### Density and volume per atom for crystals that contain arsenic

Calculated density and volume per atom for 16 crystals that contain arsenic are given in the table. The calculations used LDA as implemented in VASP 6.6.1. The mean atomic mass requires no calculation beyond the formula itself.

```
crystal	structure	density (g/cm³)	mean atomic mass (u)	volume per atom (Å³)
AsPTe3	P2/m	6.3	98	25.67
NiSiAs	half-Heusler	6.1	54	14.58
ScFeAsO	P4/nmm	6.1	48	13.04
Ga4Sb3As	P-43m	5.7	90	26.33
Ga2SbAs	P-4m2	5.6	84	24.91
Ga5Sb2As3	I-4m2	5.6	82	24.33
In3SbAsP	P3m1	5.5	95	28.55
AlIn3Sb3As	R3m	5.5	101	30.72
GaAs	R-3m	5.4	72	22.39
VCd2AsO7	Cm	5.2	42	13.45
Al2In2Sb3As	R3m	5.1	90	29.52
Al3Ga5Sb4As4	Cm	5.0	76	25.13
Al2In2SbAs3	Pm	5.0	79	26.21
Al3In3Sb2AsP3	P31m	4.6	70	25.39
AlBAsN	P3m1	3.9	32	13.46
Al3SbAsP	P3m1	3.6	51	23.64
```

As a rule, though not without exceptions, a larger volume per atom goes together with a higher mean atomic mass in this table. Compare Al3In3Sb2AsP3 with Ga5Sb2As3. The volume per atom is 25.39 Å³ for Al3In3Sb2AsP3 and 24.33 Å³ for Ga5Sb2As3, so it is larger for Al3In3Sb2AsP3, yet the mean atomic mass of Al3In3Sb2AsP3, 70 u, is lower than the 82 u of Ga5Sb2As3.

As a caveat, the calculations do not demonstrate that all of these crystals can be produced. Some of them have so far been described only on paper.